### Calculated formation energy and volume per atom of crystals of two elements

We look at 8 crystals of two elements. The table gives their formation energy and volume per atom. The values were calculated in SIESTA 5.4.2 with PBE+D3(BJ). The mean atomic mass is not a calculated result. It follows from the formula.

```
crystal  structure  mean atomic mass (u)  formation energy (eV/atom)  volume per atom (Å³)
CaF2        rutile                    26                      −4.191                 15.90
CaO      rock salt                    28                      −3.248                 13.79
CsCl     rock salt                    84                      −2.373                 41.79
MgTe      wurtzite                    76                      −0.791                 33.53
Na2Se3      Cmc2_1                    57                      −0.733                 23.76
Sr2Si         Pnma                    68                      −0.516                 32.23
Sn3N4        Fd-3m                    59                      −0.006                 13.81
Sn3N4        I-43d                    59                       0.149                 14.71
```

The volume per atom and the mean atomic mass mostly rise together. A crystal with a larger volume per atom usually has a higher mean atomic mass. Not every pair follows the trend. Take CaF2 and Sn3N4 (Fd-3m), with a volume per atom of 15.90 Å³ and 13.81 Å³. The mean atomic mass values are 26 u and 59 u. So the mean atomic mass of CaF2 is lower, against the trend. The volume per atom ranges from 13.79 Å³ for CaO to 41.79 Å³ for CsCl.